Listed below are elastic constant C33, Debye temperature, elastic constant C11 and elastic constant C44 for 18 crystals of space group P-3m1. None of the values is measured, since all come from MACE-MPA-0 calculations in MACE.

| crystal | C33 (GPa) | elastic Debye temperature (K) | C11 (GPa) | C44 (GPa) |
|---|---|---|---|---|
| FeMoP2 | 411 | 545 | 285.07 | 190.02 |
| VMo3N4 | 800 | 736 | 625.02 | 182.58 |
| VWN2 | 719 | 591 | 577.27 | 163.72 |
| TaMnP2 | 260 | 425 | 215.54 | 159.16 |
| HfMo2N3 | 595 | 551 | 459.19 | 145.03 |
| TiNbN2 | 611 | 739 | 569.43 | 125.72 |
| LaScAl2O6 | 259 | 539 | 192.17 | 121.29 |
| LuY2N3 | 338 | 545 | 324.34 | 120.76 |
| MnFe2Ni9 | 381 | 509 | 361.33 | 88.22 |
| Nb3CS2 | 258 | 433 | 276.16 | 54.80 |
| CoAgSn2 | 140 | 243 | 112.22 | 39.03 |
| MgZn2Se3 | 120 | 311 | 117.76 | 33.43 |
| SrSi2Ge2 | 73 | 217 | 60.01 | 30.45 |
| TiTa2Ru3 | 288 | 196 | 273.46 | 25.71 |
| CdPb2Se3 | 71 | 170 | 69.08 | 22.26 |
| LuInCu2O4 | 271 | 312 | 166.39 | 17.94 |
| SrAu2SnO4 | 176 | 195 | 67.97 | 12.83 |
| K3I2Cl | 19 | 151 | 21.41 | 8.93 |

At 739 K, the Debye temperature of TiNbN2 is the highest in the set. At 151 K, that of K3I2Cl is the lowest. Where the Debye temperature is higher, the elastic constant C11 is usually higher as well.

One exception concerns MgZn2Se3 and TiTa2Ru3. Of the two, MgZn2Se3 has the higher Debye temperature, at 311 K compared with 196 K. Its elastic constant C11 of 117.76 GPa is nevertheless lower than the 273.46 GPa found for TiTa2Ru3. The tendency also fails for FeMoP2 and MnFe2Ni9. Of the two, FeMoP2 has the higher Debye temperature, at 545 K, while MnFe2Ni9 has 509 K. The elastic constant C11 of FeMoP2, at 285.07 GPa, is lower than that of MnFe2Ni9, at 361.33 GPa. Crystals that contain nitrogen number 5 in this table. Their mean Debye temperature is 632 K, compared with 327 K for the others.